## Volume per atom, formation energy, bulk modulus and density of crystals of four elements

The table below lists the volume per atom, formation energy, bulk modulus and density of 7 crystals of four elements, calculated with PET-OMat-S+D3(BJ) in UPET 0.3.1.

```
crystal,structure,volume per atom (Å³),formation energy (eV/atom),bulk modulus (GPa),density (g/cm³)
AlGa9In2N12,P31m,12.07,-0.571,167.8,6.032
WMo2Te3Se3,Cm,21.84,-0.404,51.4,8.409
NaLaMg4As4,P2/m,23.31,-0.829,52.3,3.981
Sb2SeSI2,Pmc2_1,29.86,-0.508,21.6,5.638
InBi3Te3Se3,R3m,30.05,-0.313,36.8,7.524
Bi2Sb2Te3Se3,Pm,30.23,-0.231,33.8,7.037
In4TeSe2S,Pm,30.26,-0.455,25.6,5.328
```

Crystals with a higher bulk modulus tend to have a smaller volume per atom. Not all crystals follow this pattern. The bulk modulus is higher for Bi2Sb2Te3Se3 (33.8 GPa) than for Sb2SeSI2 (21.6 GPa), whereas the volume per atom of Bi2Sb2Te3Se3 (30.23 Å³) is larger than that of Sb2SeSI2 (29.86 Å³). Of all entries, AlGa9In2N12 shows the highest bulk modulus, 167.8 GPa, and Sb2SeSI2 the lowest, 21.6 GPa.